Crystals that contain cobalt: maximum atomic spin moment, Fermi velocity and magnetocrystalline anisotropy per volume

The table below lists 15 crystals that contain cobalt with their maximum atomic spin moment, Fermi velocity and magnetocrystalline anisotropy per volume, all of them calculated with PBEsol in GPAW 26.7.0.

| crystal | structure | max. spin moment of an atom (μB) | mean Fermi velocity (×10⁵ m/s) | magnetic anisotropy per volume, positive for an easy axis (MJ/m³) |
|---|---|---|---|---|
| CoPd | Pmma | 1.9 | 2.73 | 0.059 |
| Co2PdPt | Pmmm | 1.9 | 3.11 | 5.310 |
| CrCo2Ge | Heusler | 2.0 | 1.95 | 0.000 |
| Sc2GaCo | P4/mmm | 0.7 | 4.01 | 0.015 |
| Fe2CoNi | I4/mmm | 2.5 | 2.67 | 0.886 |
| Sc2AlCo | P4/mmm | 0.7 | 3.81 | 0.030 |
| MnCo2Ge | Heusler | 2.9 | 5.07 | 0.000 |
| Co2NiRh | Pmm2 | 1.8 | 2.87 | -0.176 |
| CoNi | WC type | 1.7 | 3.18 | 1.450 |
| CoNi2 | CdI2 type | 1.7 | 3.14 | 1.541 |
| Fe2CoGe | F-43m | 2.6 | 3.71 | 0.000 |
| MnAlCo2 | Heusler | 2.5 | 1.54 | 0.000 |
| CoPt3 | Cu3Au type | 1.9 | 3.32 | 0.000 |
| CoPd | R-3m | 1.9 | 3.56 | 1.852 |
| Sc2InCo | P4/mmm | 0.8 | 4.31 | -0.029 |

If you try to line up the magnetocrystalline anisotropies per volume against the maximum atomic spin moments, no clear pattern comes out for these crystals. Of all the crystals here, the magnetocrystalline anisotropy per volume is highest for Co2PdPt (5.310 MJ/m³) and lowest for Co2NiRh (-0.176 MJ/m³). Averaged over the 3 crystals that contain palladium, the magnetocrystalline anisotropy per volume is 2.407 MJ/m³. For the remaining ones it is 0.310 MJ/m³. The series Sc2AlCo 0.030 MJ/m³, Sc2GaCo 0.015 MJ/m³, Sc2InCo -0.029 MJ/m³ swaps a single element for the next one down its group, and the magnetocrystalline anisotropy per volume goes down each time.